Caesium-doped crystals: distance to the site's neighbours and substitution energy

Below are calculated values of the distance to the site's neighbours and substitution energy for 7 caesium-doped crystals. The method throughout was PBEsol, run in Quantum ESPRESSO 7.5.

| crystal | crystal structure | defect | mean distance to neighbours (Å) | substitution energy (eV) |
|---|---|---|---|---|
| K4ZnAsP | R3m | Cs-doped, cell of 28 atoms | 3.7259 | 0.10 |
| BaPd2As2 | I4/mmm | Cs-doped, cell of 25 atoms | 3.6613 | 2.47 |
| BaFe2AsP | I4mm | Cs-doped, cell of 25 atoms | 3.6465 | 1.84 |
| RbAgF3 | I4/mcm | Cs-doped, cell of 30 atoms | 3.1136 | -0.09 |
| Ba2CuHgO4 | P4/mmm | Cs-doped, cell of 32 atoms | 3.0105 | 3.31 |
| KReO4 | I4_1/a | Cs-doped, cell of 24 atoms | 2.9731 | 0.10 |
| KH | rock salt | Cs-doped, cell of 32 atoms | 2.9549 | 0.22 |

No obvious pattern links the substitution energy of these crystals to their distance to the site's neighbours. For distance to the site's neighbours, the extremes are Cs-doped K4ZnAsP at 3.7259 Å and Cs-doped KH at 2.9549 Å, the former being the largest and the latter the smallest in the set.

For the defect energies, atoms are exchanged with the pure elements, and the defects carry no charge.